Crystals of three elements compared by density, elastic constant C33 and volume per atom

The table lists the density, elastic constant C33 and volume per atom of 15 crystals of three elements, calculated with SevenNet-l3i5 in SevenNet 0.13.0.

```json
[
  {"crystal": "Cs3CuO", "structure": "P6_3/mmc", "density (g/cm³)": 4.02, "C33 (GPa)": 15.00, "volume per atom (Å³)": 39.524},
  {"crystal": "K5LiSe3", "structure": "P-62m", "density (g/cm³)": 2.29, "C33 (GPa)": 41.97, "volume per atom (Å³)": 35.378},
  {"crystal": "K5AgSe3", "structure": "P-62m", "density (g/cm³)": 2.69, "C33 (GPa)": 43.05, "volume per atom (Å³)": 37.094},
  {"crystal": "HgPbSe2", "structure": "P3m1", "density (g/cm³)": 6.63, "C33 (GPa)": 50.13, "volume per atom (Å³)": 35.416},
  {"crystal": "ZnPbTe2", "structure": "P3m1", "density (g/cm³)": 5.91, "C33 (GPa)": 54.08, "volume per atom (Å³)": 37.049},
  {"crystal": "ThTeO", "structure": "P4/nmm", "density (g/cm³)": 9.44, "C33 (GPa)": 63.32, "volume per atom (Å³)": 22.015},
  {"crystal": "Zn5SnTe6", "structure": "P3m1", "density (g/cm³)": 5.31, "C33 (GPa)": 73.35, "volume per atom (Å³)": 31.556},
  {"crystal": "MgRhP2", "structure": "R3m", "density (g/cm³)": 3.80, "C33 (GPa)": 98.21, "volume per atom (Å³)": 20.675},
  {"crystal": "ThPTe", "structure": "P4/nmm", "density (g/cm³)": 8.18, "C33 (GPa)": 110.24, "volume per atom (Å³)": 26.422},
  {"crystal": "Zr2TiGe", "structure": "Heusler", "density (g/cm³)": 6.38, "C33 (GPa)": 143.09, "volume per atom (Å³)": 19.707},
  {"crystal": "Sc3GaO6", "structure": "R-3", "density (g/cm³)": 4.16, "C33 (GPa)": 198.28, "volume per atom (Å³)": 11.999},
  {"crystal": "ScAlO3", "structure": "R-3c", "density (g/cm³)": 4.11, "C33 (GPa)": 298.49, "volume per atom (Å³)": 9.700},
  {"crystal": "ScAgO2", "structure": "R-3m", "density (g/cm³)": 5.40, "C33 (GPa)": 310.76, "volume per atom (Å³)": 14.217},
  {"crystal": "HfVO4", "structure": "P-42_1m", "density (g/cm³)": 7.07, "C33 (GPa)": 349.28, "volume per atom (Å³)": 11.487},
  {"crystal": "VMo2N3", "structure": "R32", "density (g/cm³)": 8.09, "C33 (GPa)": 668.28, "volume per atom (Å³)": 9.742}
]
```

In most cases, a crystal with a higher elastic constant C33 shows a smaller volume per atom. The tendency does not hold for ZnPbTe2 and K5LiSe3. Although ZnPbTe2 has a higher elastic constant C33 (54.08 GPa against 41.97 GPa), its volume per atom is larger than that of K5LiSe3 (37.049 Å³ against 35.378 Å³).